The table below lists the density of states near the Fermi level and maximum atomic spin moment of 9 films with (110) faces that contain nickel, all calculated with LDA in FLEUR. The structures were not relaxed with the same method. That step had been done with PBE beforehand.

| crystal | crystal structure | film | DOS within 0.2 eV of the Fermi level (states/eV per atom) | max. spin moment of an atom (μB) |
|---|---|---|---|---|
| Al2CoNi(110) | P4/mmm | 8.2 Å | 0.524 | 0.000 |
| MnAl2Ni(110) | P4/mmm | 9.9 Å | 0.576 | 2.717 |
| Fe2CoNi(110) | P4/mmm | 8.2 Å | 0.939 | 2.847 |
| MnFeNi2(110) | P4/mmm | 7.4 Å | 1.051 | 3.766 |
| FeNi(110) | P4/mmm | 5.3 Å | 1.118 | 2.892 |
| Ni3CuPt2(110) | – | 12 Å, Cu at the surface | 1.657 | 0.702 |
| NiPt(110) | – | 12 Å, Pt at the surface | 1.732 | 0.776 |
| Ni(110) | fcc | 9.9 Å | 1.912 | 0.760 |
| Ni2PdPt(110) | Pmmm | 6.5 Å | 1.915 | 0.863 |

Of the crystals in the table, MnFeNi2(110) has the largest maximum atomic spin moment (3.766 μB) and Al2CoNi(110) the smallest maximum atomic spin moment (0.000 μB). Knowing the maximum atomic spin moment of a crystal here tells you little about its density of states near the Fermi level. Among the 3 crystals that contain iron, the maximum atomic spin moment averages 3.168 μB, while the other crystals average 0.970 μB.